### Table of volume per atom and density: elemental crystals

Calculated with HSE06 in the unnamed code: volume per atom and density of 9 elemental crystals.

| crystal | structure | volume per atom (Å³) | density (g/cm³) |
|---|---|---|---|
| C | diamond | 5.6 | 3.6 |
| Cu | fcc | 11.9 | 8.8 |
| Ag | hcp | 17.6 | 10.2 |
| Ga | Pm-3m | 19.5 | 5.9 |
| Si | diamond | 20.1 | 2.3 |
| Si | I4/mmm | 21.3 | 2.2 |
| As | R-3m | 21.6 | 5.8 |
| Rb | fcc | 92.0 | 1.5 |
| Cs | bcc | 122.5 | 1.8 |

Ag has the highest density in the table, 10.2 g/cm³. Rb has the lowest, 1.5 g/cm³. As a rule, where the density is higher, the volume per atom is smaller.

Against the trend, Ag has a higher density than C, 10.2 g/cm³ against 3.6 g/cm³, and a volume per atom that is larger, 17.6 Å³ against 5.6 Å³. Mean atomic mass decides it. For Ag it is 107.87 u, for C only 12.01 u. Because density is mean atomic mass over volume per atom, Ag ends up denser than C in spite of its larger volume per atom. Also against the tendency: As has a higher density than Si (diamond) (5.8 g/cm³ and 2.3 g/cm³), while its volume per atom is larger (21.6 Å³ and 20.1 Å³). The larger volume per atom of As would lower its density, but its atoms are heavier: 74.92 u on average, versus 28.09 u for Si (diamond). Since density is mean atomic mass over volume per atom, this is what makes As the denser crystal.